# Crystals that contain silicon, with calculated Young's modulus, density, elastic constant C33 and bulk modulus

Here you will find 11 crystals that contain silicon, each with its Young's modulus, density, elastic constant C33 and bulk modulus. None of these values are measured. They come from SevenNet-0 calculations run in SevenNet.

| crystal | Young's modulus (GPa) | density (g/cm³) | C33 (GPa) | bulk modulus (GPa) |
|---|---|---|---|---|
| SiGeO4 (I-4) | 53.9 | 2.8 | 65.58 | 24.4 |
| Li2HgSiTe4 (I-42m) | 23.6 | 5.0 | 27.90 | 24.5 |
| Si3Ge5Sn2 (P3m1) | 43.3 | 4.6 | 99.73 | 56.4 |
| Si8Ge5C (R3m) | 86.5 | 3.6 | 144.99 | 76.0 |
| Si9Sn (I-4) | 99.8 | 2.9 | 120.50 | 79.0 |
| ZnCo3Si5 (P3m1) | 29.6 | 5.4 | 174.27 | 149.9 |
| Hf3Co3SiGe2 (P-6) | 130.3 | 10.9 | 210.54 | 163.9 |
| Co3IrSi3Ge (R3) | 163.4 | 9.1 | 284.83 | 183.0 |
| LuTaSiGeO8 (I-4m2) | 207.4 | 7.0 | 430.23 | 192.4 |
| Ti2SiGeO8 (I-4) | 135.7 | 4.8 | 199.30 | 198.5 |
| HfZn2SiO6 (R3) | 247.2 | 7.0 | 289.59 | 224.0 |

The highest elastic constant C33 here is that of LuTaSiGeO8, 430.23 GPa, and the lowest is that of Li2HgSiTe4, 27.90 GPa. Across the table, a higher elastic constant C33 tends to go with a higher bulk modulus. Compare Co3IrSi3Ge with Ti2SiGeO8. Although Co3IrSi3Ge has the higher elastic constant C33 (284.83 GPa, against 199.30 GPa), its bulk modulus of 183.0 GPa is lower than the 198.5 GPa of Ti2SiGeO8.